**Computed density, maximum zone-centre phonon frequency without LO shift and volume per atom, crystals that contain ruthenium**

Entries: 20 crystals that contain ruthenium. Columns: density, maximum zone-centre phonon frequency without LO shift and volume per atom, as calculated with MACE-MPA-0 in MACE 0.3.16.

| crystal | structure | density (g/cm³) | max. phonon at Γ, no LO shift (cm⁻¹) | volume per atom (Å³) |
|---|---|---|---|---|
| NiRu | R-3m | 10.53 | 173.6 | 12.59 |
| TaRu2W | Pmmm | 15.11 | 181.8 | 15.57 |
| Ta2RuW | P4/mmm | 16.23 | 195.1 | 16.55 |
| FeNiRu2 | C2/m | 10.26 | 202.4 | 12.81 |
| CoRu | C2/m | 10.76 | 222.2 | 12.35 |
| Pt3Ru2 | R-3m | 17.43 | 222.6 | 15.00 |
| Co3Ru2W | P3m1 | 12.03 | 236.1 | 12.95 |
| Co3Cu2Ru | P3m1 | 9.45 | 243.0 | 11.86 |
| RuMoN2 | P4/mmm | 9.32 | 244.2 | 10.03 |
| CoNiRu | C2/m | 10.05 | 262.6 | 12.05 |
| ZrRuSi2Ge2 | C2 | 6.96 | 301.3 | 15.66 |
| AlCuRu2 | Pmm2 | 8.95 | 314.6 | 13.57 |
| Al2CuPtRu2 | P-4m2 | 8.47 | 331.4 | 16.81 |
| Ru5Si2Ge | P2/m | 9.79 | 355.8 | 13.45 |
| NbRuN2 | P3m1 | 7.43 | 453.4 | 12.39 |
| SrRu2PbO6 | Amm2 | 7.77 | 511.1 | 12.67 |
| Ba2NbRuO6 | P4/mmm | 6.68 | 567.6 | 14.05 |
| BaRu2PbO6 | P4/mmm | 8.12 | 591.3 | 13.14 |
| HfRuPb2O6 | P4/mmm | 9.59 | 698.5 | 13.68 |
| ZrRuPb2O6 | I4mm | 8.43 | 741.9 | 13.85 |

The maximum zone-centre phonon frequency without LO shift is highest for ZrRuPb2O6 and lowest for NiRu, at 741.9 cm⁻¹ and 173.6 cm⁻¹. In most cases a higher maximum zone-centre phonon frequency without LO shift comes with a lower density. The comparison between HfRuPb2O6 and ZrRuSi2Ge2 breaks the pattern. The maximum zone-centre phonon frequency without LO shift is 698.5 cm⁻¹ for HfRuPb2O6 and 301.3 cm⁻¹ for ZrRuSi2Ge2, but the density of HfRuPb2O6, 9.59 g/cm³, is higher than the 6.96 g/cm³ found for ZrRuSi2Ge2. Likewise, Pt3Ru2 has a higher maximum zone-centre phonon frequency without LO shift than NiRu (222.6 cm⁻¹ against 173.6 cm⁻¹) while its density (17.43 g/cm³) is higher than that of NiRu (10.53 g/cm³). Mean maximum zone-centre phonon frequency without LO shift: 622.1 cm⁻¹ for the 5 crystals that contain oxygen, 262.7 cm⁻¹ for the rest.